Table of densities of states near the Fermi level, calculated with LDA in SIESTA 5.4.2, covering 17 crystals of space group Cm. These calculations use geometries relaxed earlier with PBEsol. The column of mean atomic mass was worked out from the formulae, not calculated.

```
crystal	DOS within 0.2 eV of the Fermi level (states/eV per atom)	mean atomic mass (u)
Al2B3AsN4	0.083	21.7
Ge5C3	0.119	49.9
Al2B3SbN4	0.140	26.4
Al2In3SbN4	0.142	57.6
Si5C3	0.163	22.1
Si3Ge3SnC	0.179	54.1
SiGeP2	0.192	40.7
Sc4TiPN4	0.205	31.5
Al2SbAs	0.361	62.7
AlGa	0.385	48.4
TiNi2Pt2Mo	0.682	108.6
TaCrN2	0.686	65.2
Fe3CoPd3	0.922	78.0
Ti2CuW2	1.028	105.4
Fe3CoPt3	1.044	116.0
Fe3CoNi3	1.085	57.5
Co4Ni2Ru	1.417	64.9
```

Where the density of states near the Fermi level is higher, the mean atomic mass tends to be higher as well. The trend fails for Fe3CoNi3 and TiNi2Pt2Mo. Although the density of states near the Fermi level of Fe3CoNi3 is higher (1.085 states/eV per atom, against 0.682 states/eV per atom), its mean atomic mass is lower, at 57.5 u against 108.6 u. Sc4TiPN4 and Al2In3SbN4 likewise break the pattern. Although the density of states near the Fermi level of Sc4TiPN4 is higher (0.205 states/eV per atom against 0.142 states/eV per atom), its mean atomic mass is lower (31.5 u against 57.6 u). TiNi2Pt2Mo and TaCrN2 have nearly the same density of states near the Fermi level (0.682 states/eV per atom and 0.686 states/eV per atom) but clearly different mean atomic masses (108.6 u and 65.2 u). Of all entries, Co4Ni2Ru shows the highest density of states near the Fermi level (1.417 states/eV per atom) and Al2B3AsN4 the lowest (0.083 states/eV per atom). The 4 crystals that contain cobalt have a mean density of states near the Fermi level of 1.117 states/eV per atom, the others one of 0.336 states/eV per atom.